## Calculated lattice parameter a, Young's modulus and lattice parameter b of crystals of space group Cmm2 that contain oxygen

This table gives the lattice parameter a, Young's modulus and lattice parameter b of 7 crystals of space group Cmm2 that contain oxygen, as obtained from r2SCAN calculations carried out in the unnamed plane-wave code.

| crystal | a (Å) | Young's modulus (GPa) | b (Å) |
|---|---|---|---|
| Mg2Bi3SbO12 | 6.77 | 198.90 | 6.7954 |
| Mg2BiSb3O12 | 6.65 | 244.02 | 6.6738 |
| Mg2TaSb3O12 | 6.63 | 264.92 | 6.6320 |
| SiGePb2O8 | 6.51 | 226.28 | 6.5401 |
| Mg2Sb3AsO12 | 6.51 | 283.36 | 6.5275 |
| HfSiGeSnO8 | 6.39 | 331.23 | 6.5189 |
| SiGeSn2O8 | 6.39 | 327.89 | 6.4051 |

The Young's modulus ranges from 198.90 GPa for Mg2Bi3SbO12 to 331.23 GPa for HfSiGeSnO8. Looking down the table, one sees that the lattice parameter b mostly runs opposite to the Young's modulus: crystals with a higher Young's modulus usually have a smaller lattice parameter b.

A comparison of Mg2BiSb3O12 with SiGePb2O8 runs against this tendency: Mg2BiSb3O12 has a higher Young's modulus (244.02 GPa against 226.28 GPa), and yet its lattice parameter b, 6.6738 Å, is larger than the 6.5401 Å of SiGePb2O8. Averaged over the 3 crystals that contain germanium, the Young's modulus is 295.13 GPa. For the others, the mean is 247.80 GPa.